## Table of band gaps for crystals of space group R3m that contain arsenic

Calculations with PBE in Elk 10.4.9 gave the band gaps of 8 crystals of space group R3m that contain arsenic. The table shows the results. All structures were first relaxed with PBEsol. The calculations here used those structures. The formula alone gives the mean atomic mass. No calculation is needed for it.

| crystal | mean atomic mass (u) | band gap (eV) |
|---|---|---|
| AlInAs2 | 72.91 | 0.6 |
| BiAs | 141.95 | 0.0 |
| GaBAs2 | 57.59 | 0.3 |
| Ga2BiAs | 105.84 | 0.0 |
| TiCdAsP | 66.54 | 0.6 |
| Al2AsP | 39.96 | 1.4 |
| In2SbAs | 106.58 | 0.0 |
| AlBAs2 | 46.91 | 0.5 |

The mean atomic mass tends to fall as the band gap rises. When the band gap is larger, the mean atomic mass is mostly lower. AlInAs2 and GaBAs2 go against this trend. AlInAs2 has the larger band gap of the two, 0.6 eV against 0.3 eV. Yet its mean atomic mass is higher: 72.91 u against 57.59 u. Crystals that contain aluminium number 3. On average their band gap is 0.8 eV, against 0.2 eV for the others.